The following table gives change in volume per atom and distance to the site's neighbours for 9 point defects in crystals that contain zinc. These are calculated values, obtained with VASP 6.6.1 at the PBEsol level.

<table>
<tr><th>crystal</th><th>crystal structure</th><th>defect</th><th>change in volume (%)</th><th>mean distance to neighbours (Å)</th></tr>
<tr><td>Mg4ZnO5</td><td>C2/m</td><td>12.5% Li</td><td>−1.03</td><td>2.15</td></tr>
<tr><td>ZnCu2GeSe4</td><td>I-42m</td><td>Mn-doped, cell of 32 atoms</td><td>1.62</td><td>2.45</td></tr>
<tr><td>MgZnO2</td><td>P3m1</td><td>Ag-doped, cell of 36 atoms</td><td>1.58</td><td>2.19</td></tr>
<tr><td>MgZn2CdO4</td><td>R3m</td><td>25% P</td><td>9.94</td><td>2.51</td></tr>
<tr><td>MgZn3O4</td><td>P3m1</td><td>5.56% Ag</td><td>1.08</td><td>2.21</td></tr>
<tr><td>ZnGeO3</td><td>R3c</td><td>12.5% Bi</td><td>4.49</td><td>2.24</td></tr>
<tr><td>ZnSiN2</td><td>R3m</td><td>7.14% C, −1.2% biaxial strain in the (0001) plane</td><td>0.63</td><td>1.73</td></tr>
<tr><td>Zn2Al3</td><td>Immm</td><td>In-doped, cell of 35 atoms</td><td>2.03</td><td>2.91</td></tr>
<tr><td>KZnBi</td><td>P4/nmm</td><td>12.5% Ga</td><td>1.21</td><td>2.88</td></tr>
</table>

- Of the crystals listed, MgZn2CdO4 with 25% P has the largest change in volume per atom (9.94 %) and Mg4ZnO5 with 12.5% Li the smallest (−1.03 %).
- There is a general tendency for the change in volume per atom to be larger where the distance to the site's neighbours is larger.
- Compare KZnBi with 12.5% Ga with ZnGeO3 with 12.5% Bi: distance to the site's neighbours 2.88 Å against 2.24 Å, change in volume per atom 1.21 % against 4.49 %. Here the larger distance to the site's neighbours comes with a smaller change in volume per atom, contrary to the tendency.
- In-doped Zn2Al3 and MgZn2CdO4 with 25% P are a further exception: In-doped Zn2Al3 has the larger distance to the site's neighbours (2.91 Å against 2.51 Å), yet its change in volume per atom, at 2.03 %, is smaller than that of MgZn2CdO4 with 25% P at 9.94 %.